Crystals that contain oxygen: band gaps

Calculations with r2SCAN in Quantum ESPRESSO provided the band gaps of 10 crystals that contain oxygen, which are summarized in the table below. The crystal structures used here had been relaxed beforehand with PBEsol. The mean atomic mass listed in the table is not a calculated result. It follows directly from the chemical formula.

```
crystal	structure	mean atomic mass (u)	band gap (eV)
Li8SiO6	P6_3cm	12	5.2
Mg3ZnO4	Cmmm	25	4.2
RbAlO2	Fd-3m	36	4.0
LaYTaNbO8	P2	52	4.0
RbNaH2O2	Pm	24	3.1
RbO	Immm	51	2.2
Ba2LaRuO6	R-3	61	1.3
BaSrPdO3	Imm2	63	0.7
ZnCdO2	P3m1	52	0.4
CuAuO2	P-3m1	73	0.0
```

- When the crystals are compared pairwise, the one with the higher mean atomic mass mostly has the smaller band gap.
- Against this trend, RbAlO2 has a higher mean atomic mass than RbNaH2O2 (36 u versus 24 u), and still the band gap of RbAlO2 is larger: 4.0 eV against 3.1 eV.
- The band gap ranges from 0.0 eV for CuAuO2 to 5.2 eV for Li8SiO6.